# Table of bulk modulus and mean nearest-neighbour distance for crystals that contain gallium

The table lists bulk modulus and mean nearest-neighbour distance for 16 crystals that contain gallium, all calculated at the PBE level with the unnamed code.

```
crystal         structure  bulk modulus (GPa)  mean nearest-neighbour distance (Å)
Sc2Al3GaN6           C2/m                 220                               2.0869
Sc3Ga2N5             C2/m                 194                               2.1322
YSc4GaN6               C2                 185                               2.2273
AlGaInN3               Cm                 157                               1.9588
Al2Ga2AsN3            R3m                 125                               2.0131
Ga2S3                R-3c                  83                               2.4152
Al2GaP3              Imm2                  81                               2.3836
Ga2Au        antifluorite                  70                               2.6885
Al4GaAs4P             R3m                  69                               2.4505
Al5GaAs6             P31m                  66                               2.4780
AlGa5As6               R3                  62                               2.4819
Al2Ga2SbAs3           R3m                  59                               2.5049
GaInAs2              P3m1                  53                               2.5419
GaAlSb2             P-4m2                  47                               2.6931
GaInSbAs       I2_12_12_1                  46                               2.6141
Ca3Al2GaSb           Imm2                  41                               2.8682
```

Broadly, where the bulk modulus is higher, the mean nearest-neighbour distance is smaller. Ga2Au and AlGa5As6 go against this: Ga2Au has the higher bulk modulus (70 GPa against 62 GPa), yet its mean nearest-neighbour distance is larger, 2.6885 Å against 2.4819 Å. At 220 GPa, the bulk modulus of Sc2Al3GaN6 is the highest in the set, while Ca3Al2GaSb sits at the bottom with 41 GPa.